### Crystals of space group I4/mmm: density of states near the Fermi level, Poisson's ratio and Young's modulus

Listed are 15 crystals of space group I4/mmm and their density of states near the Fermi level, Poisson's ratio and Young's modulus. The calculations used PBE and were carried out in the unnamed plane-wave code.

```
crystal   DOS within 0.2 eV of the Fermi level (states/eV per atom)  Poisson's ratio  Young's modulus (GPa)
TaAl3                                                           0.2            0.189                  246.7
Hf3CN2                                                          0.2            0.212                  436.7
ZrAl3                                                           0.3            0.179                  198.5
HfAl3                                                           0.3            0.191                  195.0
W2MoN3                                                          0.3            0.285                  438.9
CuAgSn                                                          0.3            0.407                   38.5
CoSi2                                                           0.4            0.311                  194.3
Y2Al5In                                                         0.4            0.188                  132.4
Pd2Si                                                           0.4            0.382                  112.2
MgIn3                                                           0.4            0.404                   21.4
Al2Co                                                           0.5            0.306                  165.7
Y2InSn5                                                         0.5            0.349                   51.9
Y2InPb5                                                         0.6            0.369                   38.8
Co2Au                                                           0.9            0.343                  157.4
Fe4Co3Ni                                                        1.0            0.345                  175.2
```

At one end of the Young's modulus column stands W2MoN3 with 438.9 GPa. At the other end stands MgIn3 with 21.4 GPa. There is a broad trend in the table. A higher Poisson's ratio tends to go with a lower Young's modulus, though not in every case. Not every crystal fits. W2MoN3 has the higher Poisson's ratio (0.285, against 0.188 for Y2Al5In) but the higher Young's modulus (438.9 GPa, against 132.4 GPa). The 4 crystals that contain indium have a mean Young's modulus of 61.1 GPa. For the others, the mean is 214.5 GPa.